The following table gives the density and mean nearest-neighbour distance of 13 crystals of space group Cmmm, as calculated with r2SCAN in VASP 6.6.1. The column for the mean atomic mass was determined by the formula of each compound, not by the calculations.

<table>
<tr><th>crystal</th><th>density (g/cm³)</th><th>mean nearest-neighbour distance (Å)</th><th>mean atomic mass (u)</th></tr>
<tr><td>ZrHfTi2O8</td><td>5.919</td><td>1.9897</td><td>41.12</td></tr>
<tr><td>TaWO4</td><td>10.373</td><td>1.9927</td><td>71.46</td></tr>
<tr><td>Sr4Fe4O11</td><td>5.414</td><td>2.0377</td><td>39.47</td></tr>
<tr><td>La3Sc2TiO9</td><td>5.911</td><td>2.1147</td><td>46.57</td></tr>
<tr><td>Ti3CN2</td><td>5.228</td><td>2.1265</td><td>30.60</td></tr>
<tr><td>Zr4CN3</td><td>7.054</td><td>2.3001</td><td>52.37</td></tr>
<tr><td>VIr</td><td>14.813</td><td>2.4908</td><td>121.58</td></tr>
<tr><td>Al4Sb3N</td><td>4.969</td><td>2.5805</td><td>60.90</td></tr>
<tr><td>ZrSnSe4</td><td>5.373</td><td>2.6538</td><td>87.64</td></tr>
<tr><td>TaW4Mo3</td><td>15.532</td><td>2.7338</td><td>150.52</td></tr>
<tr><td>Mg3ZnTe2Se2</td><td>4.957</td><td>2.7550</td><td>68.93</td></tr>
<tr><td>NbW</td><td>13.689</td><td>2.7871</td><td>138.37</td></tr>
<tr><td>K2PbPBr</td><td>3.698</td><td>2.9864</td><td>79.25</td></tr>
</table>

Crystals with a larger mean nearest-neighbour distance generally also had a higher mean atomic mass. This did not hold for Mg3ZnTe2Se2 and VIr. The mean nearest-neighbour distance of Mg3ZnTe2Se2, 2.7550 Å, exceeded that of VIr, 2.4908 Å, but the mean atomic mass of Mg3ZnTe2Se2 was lower, at 68.93 u against 121.58 u. A similar mean nearest-neighbour distance did not imply a similar mean atomic mass: TaW4Mo3 and Mg3ZnTe2Se2, with 2.7338 Å and 2.7550 Å, had a mean atomic mass of 150.52 u and 68.93 u respectively. Of the crystals in the table, K2PbPBr had the largest mean nearest-neighbour distance, at 2.9864 Å, and ZrHfTi2O8 the smallest, at 1.9897 Å.